Below are 11 crystals that contain tin. The columns give their maximum atomic orbital moment and net spin moment per atom. These values come from PBEsol+SOC calculations in VASP 6.6.1. The structures used here come from a relaxation with r2SCAN. The mean atomic mass does not come from the calculations. The formula fixes it.

```
crystal,structure,mean atomic mass (u),max. orbital moment of an atom (μB),net moment per atom (μB)
Fe2PtSn,F-43m,106,0.058,1.351
Fe2IrSn,F-43m,106,0.083,1.315
FeSn,P6/mmm,87,0.070,0.971
Fe2RuSn,F-43m,83,0.069,1.305
MnCuAgSnSe4,I-4,83,0.016,0.614
SrCaCo8Sn4,I422,77,0.082,0.750
Fe2CoSn,F-43m,72,0.061,1.366
Fe2NiSn,F-43m,72,0.065,1.281
MnNi6Sn,Fm-3m,66,0.017,0.606
V6AlSn,Pm-3,56,0.002,0.151
NiCu2SnS4,I-4,54,0.100,0.149
```

The net spin moment per atom mostly grows with the mean atomic mass. A few crystals may break this pattern. FeSn and Fe2CoSn go against this tendency. FeSn has the higher mean atomic mass, 87 u against 72 u. Yet its net spin moment per atom is smaller, 0.971 μB against 1.366 μB. The net spin moment per atom ranges from 0.149 μB to 1.366 μB. The low end is NiCu2SnS4. The high end is Fe2CoSn.